The table lists formation energy and volume per atom for 18 crystals that contain holmium, calculated with PBE in VASP 6.6.1. The mean atomic mass is taken from the formula, not computed.

```
crystal	formation energy (eV/atom)	volume per atom (Å³)	mean atomic mass (u)
Ho8Tm4Ni5Sb (Immm)	-0.42	23.9	133.9
SmHo2Mn2Si7 (Amm2)	-0.53	17.3	65.6
Ho2Cr12As7 (Pm)	-0.26	15.2	70.4
HoV2Fe10 (Immm)	-0.08	12.8	63.5
Ho2MnGa9Ru4 (I4/mmm)	-0.42	16.0	88.5
Ho3Al2Ni6 (Im-3m)	-0.58	15.9	81.9
HoMn6Sn6 (P6/mmm)	-0.12	17.7	92.8
HoNi9Si2 (I4_1/amd)	-0.49	12.2	62.4
Ho2Ga8Co (P4/mmm)	-0.48	18.1	86.1
HoMn4Al8 (I4/mmm)	-0.35	15.0	46.2
NdHo2Al11Ni (Imm2)	-0.33	19.3	55.3
Ho4CrAs9 (C2/m)	-0.83	21.0	99.0
Ho2HfV2Ga6 (Pmmn)	-0.41	18.4	93.5
Ho4Ni3Ge12 (Pmm2)	-0.54	18.6	89.9
HoV9Ge4 (I4/mcm)	-0.19	15.7	65.3
Ho3Mn4Sn4 (Immm)	-0.18	21.9	108.1
Ho3Co3Hg (Cmcm)	-0.26	19.5	124.6
Ho4Al12Co (Im-3m)	-0.47	18.4	61.3
```

On the whole, the volume per atom is larger for crystals whose mean atomic mass is higher. An exception: Ho2MnGa9Ru4 has a higher mean atomic mass than NdHo2Al11Ni (88.5 u against 55.3 u), yet its volume per atom is smaller (16.0 Å³ against 19.3 Å³). The volume per atom ranges from 12.2 Å³ for HoNi9Si2 to 23.9 Å³ for Ho8Tm4Ni5Sb. Close in mean atomic mass (62.4 u, 61.3 u), HoNi9Si2 and Ho4Al12Co are clearly apart in volume per atom (12.2 Å³, 18.4 Å³).